Longitudinal speed of sound, minimum optical phonon frequency and entropy at 298 K across crystals of space group R-3m

We report longitudinal speed of sound, minimum optical phonon frequency and entropy at 298 K of 10 crystals of space group R-3m, all computed with PET-OMAD-S using UPET 0.3.1.

```
crystal   longitudinal speed of sound (km/s)  min. optical phonon at Γ (cm⁻¹)  entropy at 298 K (J/(K·mol of atoms))
LiCoO2                                   7.3                           245.71                                     13
NaCoO2                                   7.2                           195.79                                     15
Pd                                       4.5                            63.68                                     36
K4BeP2                                   3.9                            48.53                                     38
KBiS2                                    3.8                            73.47                                     38
NaBiS2                                   3.8                            92.73                                     37
RbLuS2                                   3.7                            67.22                                     38
RbBiS2                                   3.6                            54.77                                     41
Ni3Pb2S2                                 3.3                            46.21                                     39
Bi4Te3                                   2.5                            35.45                                     53
```

Crystals with a higher longitudinal speed of sound mostly have a lower entropy at 298 K. K4BeP2 and NaBiS2 run against this trend. The longitudinal speed of sound of K4BeP2 is higher (3.9 km/s against 3.8 km/s), but its entropy at 298 K is higher (38 J/(K·mol of atoms) against 37 J/(K·mol of atoms)). Among these crystals, Bi4Te3 shows the highest entropy at 298 K and LiCoO2 the lowest, with 53 J/(K·mol of atoms) and 13 J/(K·mol of atoms).